The calculations used LAK as implemented in VASP 6.6.1. They were carried out for 12 crystals that contain oxygen. The table gives the resulting maximum atomic spin moments. Structures were not relaxed in this step. They had been relaxed beforehand with PBEsol. The mean atomic mass depends only on the formula. It is not an output of the calculations.

```
crystal,structure,max. spin moment of an atom (μB),mean atomic mass (u)
TaIr2RuO8,Cmm2,1.14,66.20
La2MoN2O2,P-6m2,1.25,61.97
GdInCuO4,I4mm,6.70,57.09
CrAgO2,C2/m,2.81,47.97
LaScNiO4,I4mm,1.60,43.79
SrMnO3,C222_1,2.84,38.11
V3MoO8,Immm,1.41,31.40
MgCoO2,Pmn2_1,2.64,28.81
Ti3VO8,C2/m,0.95,26.88
LiMg2Co3O8,R3m,2.64,25.74
LiMg2Mn3O8,R3m,2.60,24.88
NiCO3,R-3c,1.70,23.74
```

The mean atomic masses and the maximum atomic spin moments of these crystals appear unrelated. The largest maximum atomic spin moment in the table belongs to GdInCuO4, with 6.70 μB. The smallest belongs to Ti3VO8, with 0.95 μB. Limitation: the calculations say nothing about whether the crystals can be made. Some exist only on paper.